Computed change in volume per atom, distance to the site's neighbours, density of states near the Fermi level and substitution energy for a set of zinc-doped crystals that contain gallium

Table 1 gives calculated values of change in volume per atom, distance to the site's neighbours, density of states near the Fermi level and substitution energy for 8 zinc-doped crystals that contain gallium. The calculations used PBEsol and were run in the unnamed plane-wave code.

```
crystal   crystal structure                      defect  change in volume (%)  mean distance to neighbours (Å)  DOS within 0.4 eV of the Fermi level (states/eV per atom)  substitution energy (eV)
GaCuSe2                P3m1  Zn-doped, cell of 36 atoms                -0.792                             2.48                                                        0.2                    -0.681
Mg2Ga3Ru               R-3m  Zn-doped, cell of 24 atoms                -0.399                             2.80                                                        0.4                     0.005
GaCu6Sn               P-6m2  Zn-doped, cell of 48 atoms                -0.202                             2.63                                                        0.3                     0.196
GaMo2C             P6_3/mmc  Zn-doped, cell of 32 atoms                -0.273                             2.89                                                        0.6                     0.409
AlGa8Ni6                R-3  Zn-doped, cell of 30 atoms                -0.070                             2.43                                                        0.3                     0.409
BaGa2                P4/nmm  Zn-doped, cell of 24 atoms                -0.388                             2.66                                                        0.3                     0.553
HfGaNi                P-62m  Zn-doped, cell of 27 atoms                -0.140                             2.52                                                        0.4                     0.640
Nb2GaC             P6_3/mmc  Zn-doped, cell of 32 atoms                 0.050                             2.97                                                        0.4                     0.668
```

The substitution energy ranges from -0.681 eV for Zn-doped GaCuSe2 to 0.668 eV for Zn-doped Nb2GaC. The data show a tendency for the substitution energy and the change in volume per atom to move together. A crystal with a higher substitution energy mostly has a larger change in volume per atom. One exception concerns Zn-doped BaGa2 and Zn-doped GaCu6Sn. Of the two, Zn-doped BaGa2 has the higher substitution energy, at 0.553 eV compared with 0.196 eV. Its change in volume per atom of -0.388 % is nevertheless smaller than the -0.202 % found for Zn-doped GaCu6Sn.